# Crystals of space group P-6m2: band gap and effective hole mass

This table holds calculated band gap and effective hole mass for 17 crystals of space group P-6m2. The method is rev-vdW-DF2, and the program is VASP 6.6.1.

<table>
<tr><th>crystal</th><th>band gap (eV)</th><th>hole mass (mₑ)</th></tr>
<tr><td>In2SeS</td><td>0.4</td><td>0.15</td></tr>
<tr><td>Ga2B2AsN3</td><td>0.7</td><td>0.18</td></tr>
<tr><td>GaSe</td><td>0.7</td><td>0.19</td></tr>
<tr><td>GaB3P2N2</td><td>0.7</td><td>0.21</td></tr>
<tr><td>AlB3P2N2</td><td>0.7</td><td>0.21</td></tr>
<tr><td>WMoO4</td><td>0.4</td><td>0.49</td></tr>
<tr><td>WMo3O8</td><td>0.5</td><td>0.56</td></tr>
<tr><td>W3MoS8</td><td>0.9</td><td>0.73</td></tr>
<tr><td>WMo3S8</td><td>0.8</td><td>0.79</td></tr>
<tr><td>GaBS2</td><td>1.4</td><td>0.79</td></tr>
<tr><td>W3MoSe8</td><td>0.9</td><td>0.95</td></tr>
<tr><td>WMo3Se8</td><td>0.8</td><td>1.02</td></tr>
<tr><td>Mo2Te3Se</td><td>0.3</td><td>1.47</td></tr>
<tr><td>Cd3SnBr8</td><td>1.4</td><td>1.55</td></tr>
<tr><td>LaScO3</td><td>1.5</td><td>1.55</td></tr>
<tr><td>Ge3SnBr8</td><td>1.7</td><td>1.71</td></tr>
<tr><td>SnPb3Br8</td><td>2.3</td><td>1.74</td></tr>
</table>

The effective hole mass is largest for SnPb3Br8, at 1.74 mₑ, and smallest for In2SeS, at 0.15 mₑ. A larger effective hole mass tends to go with a larger band gap.

Against this tendency, the effective hole mass of Mo2Te3Se exceeds that of Ga2B2AsN3 (1.47 mₑ against 0.18 mₑ), while its band gap is smaller: 0.3 eV against 0.7 eV. The 3 crystals that contain bromine have a mean effective hole mass of 1.67 mₑ. The others average 0.66 mₑ. Replacing one element by its heavier group neighbours raises the effective hole mass each time: WMo3O8 0.56 mₑ, WMo3S8 0.79 mₑ, WMo3Se8 1.02 mₑ.